**Crystals of space group P3m1 that contain selenium, calculated density, volume per atom and band gap**

For 9 crystals of space group P3m1 that contain selenium, the density, volume per atom and band gap were calculated with r2SCAN in VASP. The values are given below. The mean atomic mass requires no calculation beyond the formula.

```
crystal     density (g/cm³)  volume per atom (Å³)  mean atomic mass (u)  band gap (eV)
BeCd2SeS2              4.60                  22.7                  62.8           1.41
ZnCd2SeS2              4.89                  24.5                  72.2           1.12
ZnHg3Se2S2             7.07                  26.1                 111.2           0.00
GaIn2Te2Se             6.46                  27.2                 105.6           0.00
BeCd3TeSe3             5.40                  27.3                  88.8           1.30
Hg6TeSeS4              7.54                  28.2                 128.2           0.00
Hg3Se2S                7.69                  28.5                 132.0           0.00
ZnCd2TeSe2             5.54                  28.8                  96.0           1.02
ZnCd3TeSe3             5.52                  28.8                  95.9           1.00
```

Where the band gap is larger, the mean atomic mass is mostly lower. Against the tendency, the mean atomic mass of BeCd3TeSe3 is higher than that of ZnCd2SeS2 (88.8 u against 72.2 u), although BeCd3TeSe3 has the larger band gap (1.30 eV against 1.12 eV). Mean band gap: 1.17 eV for the 5 crystals that contain cadmium, 0.00 eV for all others.